### Point defects in crystals that contain titanium: calculated substitution energy, distance to the site's neighbours and change in volume per atom

Listed below are 6 point defects in crystals that contain titanium together with their substitution energy, distance to the site's neighbours and change in volume per atom. These values were obtained from calculations with PBEsol performed in VASP.

\begin{tabular}{lrrrrr}
\hline
crystal & crystal structure & defect & substitution energy (eV) & mean distance to neighbours (Å) & change in volume (\%) \\
\hline
BaSrTi2O6 & P4mm & N-doped, cell of 30 atoms & 5.2 & 1.9793 & 0.644 \\
Hf3TiN4 & Pm-3m & Nb-doped, cell of 32 atoms & 1.3 & 2.2772 & 0.446 \\
TiSiC2 & P3m1 & P-doped, −1.5\% biaxial strain in the (0001) plane, cell of 32 atoms & 1.1 & 2.2448 & 2.094 \\
Ti3Ga & P6\_3/mmc & In-doped, cell of 24 atoms & 0.9 & 2.8649 & 1.903 \\
Hf2Ti2CN3 & P4/mmm & S-doped, cell of 32 atoms & 0.3 & 2.3953 & 2.926 \\
TiAl4Cu & I4/mmm & Zn-doped, cell of 24 atoms & -0.2 & 2.6825 & 0.859 \\
\hline
\end{tabular}

Crystals with a larger distance to the site's neighbours generally had a lower substitution energy. A comparison of Nb-doped Hf3TiN4 and P-doped TiSiC2 gave a contrary result: Nb-doped Hf3TiN4 had a larger distance to the site's neighbours (2.2772 Å, against 2.2448 Å for P-doped TiSiC2), but its substitution energy was higher (1.3 eV, against 1.1 eV).